Point defects in crystals that contain manganese: maximum atomic spin moment and maximum gap near the Fermi level

Here, 13 point defects in crystals that contain manganese are listed with their maximum atomic spin moment and maximum gap near the Fermi level. Each value was computed with r2SCAN in VASP. Before these calculations, all structures were relaxed with PBEsol.

```
crystal     crystal structure                                                                defect  max. spin moment of an atom (μB)  max. gap near the Fermi level (eV)
Na2Mn3O7                  P-1                                             N-doped, cell of 24 atoms                              2.85                               1.155
Li2MgMn3O8               R-3m                                          Li vacancy, cell of 27 atoms                              2.85                               1.673
MnCrO4                 P2_1/m                                                               12.5% N                              2.87                               0.560
NaMnO2                    P-1                                          Mn vacancy, cell of 31 atoms                              3.63                               0.670
BaLa2MnS5              I4/mcm                                            Zr-doped, cell of 36 atoms                              4.09                               0.382
CsMnSb                 P4/nmm                                            Bi-doped, cell of 24 atoms                              4.13                               0.952
K2MnS2                   Ibam                                                              12.5% Ba                              4.20                               1.455
MnS                      R-3m                                      S interstitial, cell of 29 atoms                              4.22                               1.232
MnMoO4                   P2/c                                            Fe-doped, cell of 24 atoms                              4.28                               0.347
TiMnO3                    R3c                                            Ni-doped, cell of 40 atoms                              4.35                               1.083
Cs2Mn3S4                 Ibam                                                              16.7% Fe                              4.38                               0.297
MnO                      R-3m  Fe-doped, −3.6% biaxial strain in the (0001) plane, cell of 28 atoms                              4.42                               1.107
Cs2MnCl4               I4/mmm                                      O interstitial, cell of 29 atoms                              4.47                               2.417
```

The mean maximum atomic spin moment differs between two groups. It is 3.61 μB for the 7 crystals that contain oxygen. It is 4.25 μB for the others. I could not find a clear trend between the maximum gap near the Fermi level and the maximum atomic spin moment in this table.